## Electron affinity and net spin moment per atom of sheets that contain chlorine

In the table, 7 sheets that contain chlorine are given with their electron affinity and net spin moment per atom, which were obtained from rev-vdW-DF2 calculations in VASP 6.6.1.

```
crystal	form	electron affinity (eV)	net moment per atom (μB)
MnCl2	2 layers	4.934	1.667
FeCl3	2 layers	6.990	1.248
CoCl2	2 layers	6.275	1.000
CrClO	single layer	5.151	1.000
CrCl3	2 layers	5.044	0.750
MoCl3	single layer	5.051	0.250
CoAs2PCl2	single layer	4.977	0.167
```

In this table, electron affinity and net spin moment per atom do not appear to be related in any clear way.